# Volume per atom and density for a set of crystals that contain bismuth

The volume per atom and density given here for 10 crystals that contain bismuth were calculated, with r2SCAN+D4 as the method and the unnamed code as the code. Keep in mind that the mean atomic mass comes from the formula alone, not from the calculations.

```
crystal     structure  mean atomic mass (u)  volume per atom (Å³)  density (g/cm³)
AgBiO3            R-3                    73                 14.51             8.35
AgBiSeS          P2/m                   107                 23.28             7.63
Bi2SeO2        I4/mmm                   106                 18.38             9.56
Bi2Te2S          R-3m                   141                 32.16             7.28
Al2InBi2As         Cm                   110                 30.25             6.05
BiSbAs2O8          Pm                    51                 14.57             5.78
AlBiO3            R-3                    57                 14.21             6.63
BiSbAsPO8          Pm                    47                 13.96             5.60
Bi2SI2O         P-4m2                   120                 27.63             7.21
CdSiBi2         I-42d                   140                 33.21             6.98
```

As a rule, the volume per atom tends to be larger where the mean atomic mass is higher. Compare AgBiO3 and BiSbAs2O8: AgBiO3 has a higher mean atomic mass, 73 u against 51 u, and still its volume per atom of 14.51 Å³ is smaller than the 14.57 Å³ of BiSbAs2O8. If we take only the 6 crystals that contain oxygen, the mean volume per atom is 17.21 Å³, compared with 29.73 Å³ for the remaining ones.